## Calculated volume per atom, density and minimum direct gap of crystals of space group I4/mmm

Calculations with r2SCAN in VASP supplied the volume per atom, density and minimum direct gap of the 12 crystals of space group I4/mmm shown in the table.

| crystal | volume per atom (Å³) | density (g/cm³) | minimum direct gap (eV) |
|---|---|---|---|
| Sc2InN3 | 11.901 | 5.74 | 1.0 |
| Sc2TeO2 | 16.324 | 5.08 | 2.0 |
| RbAgO | 24.404 | 4.75 | 1.8 |
| SrO2 | 14.018 | 4.72 | 3.5 |
| AlSe | 20.079 | 4.38 | 1.7 |
| Rb5Sr2Bi3 | 47.658 | 4.28 | 0.2 |
| Li2SnBr4Cl2 | 29.316 | 3.29 | 2.0 |
| ScAg3Cl4F2 | 28.103 | 3.24 | 3.2 |
| Li3ICl2 | 20.507 | 2.95 | 5.6 |
| AlO | 12.728 | 2.80 | 3.6 |
| K2PdH4 | 18.448 | 2.43 | 3.0 |
| K2MgCl4 | 27.016 | 2.15 | 6.0 |

Among the crystals listed, Sc2InN3 has the highest density, at 5.74 g/cm³, and K2MgCl4 the lowest density, at 2.15 g/cm³. Where the density is higher, the minimum direct gap is usually smaller.

Take Sc2TeO2 and Rb5Sr2Bi3. The density of Sc2TeO2 is higher, 5.08 g/cm³ against 4.28 g/cm³, but its minimum direct gap, 2.0 eV, is larger than that of Rb5Sr2Bi3, 0.2 eV. The 4 crystals that contain chlorine have a mean density of 2.91 g/cm³. For the others, the mean is 4.27 g/cm³.